**Crystals that contain yttrium: volume per atom and density**

Calculations with LDA in VASP 6.6.1 give the volume per atom and density for the 11 crystals that contain yttrium in the table below. The mean atomic mass column is read off the formula of each crystal and was not calculated.

| crystal | structure | volume per atom (Å³) | density (g/cm³) | mean atomic mass (u) |
|---|---|---|---|---|
| YVO4 | I4_1/amd | 12.8 | 4.41 | 34.0 |
| Y2CF2 | P-3m1 | 13.9 | 5.43 | 45.6 |
| YZn2 | cubic Laves | 17.6 | 6.91 | 73.2 |
| YAlCu | P-62m | 18.0 | 5.52 | 59.8 |
| Y2AlSi2 | Immm | 19.4 | 4.47 | 52.2 |
| YSe | rock salt | 22.5 | 6.20 | 83.9 |
| YAu2 | P4/mmm | 23.1 | 11.56 | 160.9 |
| YAs | rock salt | 23.2 | 5.87 | 81.9 |
| YTl | CsCl type | 25.5 | 9.55 | 146.6 |
| KYSe2 | P4/mmm | 25.5 | 4.65 | 71.5 |
| YSb | zinc blende | 39.3 | 4.45 | 105.3 |

If we compare two crystals, the one with the higher mean atomic mass will in most cases also have the larger volume per atom. YSe and KYSe2 go against the tendency. Although the mean atomic mass of YSe is higher (83.9 u versus 71.5 u), its volume per atom is smaller than that of KYSe2 (22.5 Å³ versus 25.5 Å³). The volume per atom ranges from 12.8 Å³ for YVO4 up to 39.3 Å³ for YSb.